Using CP2K with PBE, the maximum gap near the Fermi level and substitution energy were calculated for 11 oxygen-doped crystals. The table shows the results.

| crystal | crystal structure | defect | max. gap near the Fermi level (eV) | substitution energy (eV) |
|---|---|---|---|---|
| Sc2AlN3 | P-3m1 | O-doped, cell of 24 atoms | 0.52 | -2.554 |
| Hf2SN2 | P6_3/mmc | O-doped, cell of 30 atoms | 1.08 | -1.788 |
| GaN | Cmc2_1 | O-doped, +1.5% biaxial strain in the (11-20) plane, cell of 32 atoms | 1.28 | -0.958 |
| Ca2HN | P-3m1 | O-doped, cell of 36 atoms | 1.41 | -3.292 |
| Sc4In3N7 | C2/m | O-doped, cell of 28 atoms | 1.44 | -2.384 |
| YScIn2N4 | R-3m | O-doped, cell of 32 atoms | 1.59 | -1.778 |
| ScGaN2 | R-3m | O-doped, cell of 28 atoms | 1.64 | -1.982 |
| Si3Ge3N8 | Pm | O-doped, cell of 28 atoms | 2.04 | -0.035 |
| Mg2SiGeN4 | Pc | O-doped, cell of 32 atoms | 2.61 | -0.574 |
| Si2GeN4 | Cc | O-doped, cell of 28 atoms | 2.81 | 0.638 |
| AlB2N3 | Imm2 | O-doped, cell of 30 atoms | 2.96 | 0.123 |

The maximum gap near the Fermi level ranges from 0.52 eV for O-doped Sc2AlN3 to 2.96 eV for O-doped AlB2N3. A higher substitution energy mostly goes with a larger maximum gap near the Fermi level in this table. The tendency does not hold for O-doped GaN and O-doped ScGaN2: O-doped GaN has the higher substitution energy, -0.958 eV against -1.982 eV, but a smaller maximum gap near the Fermi level, 1.28 eV against 1.64 eV. A mean maximum gap near the Fermi level of 2.49 eV is found for the 3 crystals that contain germanium, and one of 1.49 eV for the others.

The defects are neutral, and their energies are for atoms exchanged with the pure elements.